Films that contain silicon: calculated work function, mean nearest-neighbour distance and density of states near the Fermi level

The following table gives work function, mean nearest-neighbour distance and density of states near the Fermi level for 17 films that contain silicon. The values were obtained with PBE, as implemented in CP2K.

\begin{tabular}{lrrrrr}
\hline
crystal & crystal structure & film & work function (eV) & mean nearest-neighbour distance (Å) & DOS within 0.2 eV of the Fermi level (states/eV per atom) \\
\hline
CaSi2(11-20) & CdI2 type & 11.6 Å & 4.211 & 2.6269 & 0.2 \\
CoPtSi4(101) & P4/mmm & 12.8 Å & 4.890 & 2.3489 & 0.3 \\
W3Si4As2(101) & – & 9 Å, As at the surface & 4.536 & 2.5823 & 0.3 \\
CoNi4Si5(001) & – & 11 Å, Co at the surface & 4.713 & 2.3151 & 0.4 \\
Ni3Pt2Si4(111) & – & 9 Å, Pt at the surface & 4.931 & 2.2770 & 0.4 \\
Ni2SiGe(100) & P2\_1 & 9.3 Å & 4.631 & 2.3501 & 0.4 \\
TaWSi4(010) & Cmmm & 11.9 Å & 4.433 & 2.5805 & 0.4 \\
NiSi(100) & – & 10 Å, Si at the surface & 4.872 & 2.2789 & 0.4 \\
NiPtSi2(100) & Pmn2\_1 & 7.0 Å & 4.875 & 2.3290 & 0.4 \\
Ni2IrRuSi4(110) & – & 8 Å, Ir at the surface & 4.964 & 2.4600 & 0.5 \\
CoNiSi2(100) & P2\_1 & 4.5 Å & 4.729 & 2.2911 & 0.6 \\
SiGe2C(11-20) & P3m1 & 5.4 Å & 5.062 & 2.0843 & 0.6 \\
CoNiSiGe(100) & P2\_1 & 4.5 Å & 4.453 & 2.3601 & 0.7 \\
TaSi2(0001) & – & 9 Å, Si at the surface & 4.349 & 2.5964 & 0.7 \\
Ti2AlIr2Si3(010) & – & 9 Å, Al at the surface & 4.244 & 2.4154 & 0.8 \\
HfCo2Si2(100) & I4/mmm & 5.5 Å & 4.542 & 2.3336 & 1.0 \\
VCoSi(010) & Pnma & 5.3 Å & 4.714 & 2.2965 & 1.5 \\
\hline
\end{tabular}

As a tendency, the mean nearest-neighbour distance is smaller for the crystals with a larger work function. The tendency fails for Ni2IrRuSi4(110) and CoNi4Si5(001). Although Ni2IrRuSi4(110) has the larger work function, 4.964 eV against 4.713 eV, its mean nearest-neighbour distance of 2.4600 Å is larger than the 2.3151 Å of CoNi4Si5(001).

Another case is CoPtSi4(101), whose work function (4.890 eV) is larger than that of VCoSi(010) (4.714 eV), while its mean nearest-neighbour distance (2.3489 Å) is larger than that of VCoSi(010) (2.2965 Å). The work function ranges from 4.211 eV for CaSi2(11-20) to 5.062 eV for SiGe2C(11-20).